Calculated maximum shift of a host atom and maximum gap near the Fermi level, point defects in crystals that contain silicon

We calculate maximum shift of a host atom and maximum gap near the Fermi level for 8 point defects in crystals that contain silicon with PBEsol, running GPAW 26.7.0, and list the results below.

```
crystal	crystal structure	defect	max. shift of a host atom (Å)	max. gap near the Fermi level (eV)
SiO2	I-42d	O vacancy, cell of 23 atoms	0.72	5.459
Si3Ge	Cm	H interstitial, cell of 25 atoms	0.46	0.325
Ge2SiN4	P2_1/m	N vacancy (site 3 of 4), cell of 27 atoms	0.37	0.741
Na2Si2Se5	Cmcm	H interstitial, cell of 37 atoms	0.18	2.281
Si7Ge	P-43m	Si interstitial, cell of 33 atoms	0.11	0.326
SiGe5N8	I-4	Si-on-Ge antisite (site 1 of 2), cell of 28 atoms	0.10	2.139
SiC	R3m	Li interstitial, +2% biaxial strain in the (111) plane, cell of 55 atoms	0.09	1.096
Si4Ge	R3m	Si-on-Ge antisite (site 2 of 2), cell of 40 atoms	0.04	0.428
```

Among these crystals, the O vacancy in SiO2 shows the largest maximum shift of a host atom (0.72 Å), while the Si-on-Ge antisite in Si4Ge shows the smallest (0.04 Å). The maximum shift of a host atom does not follow the maximum gap near the Fermi level in any clear way here.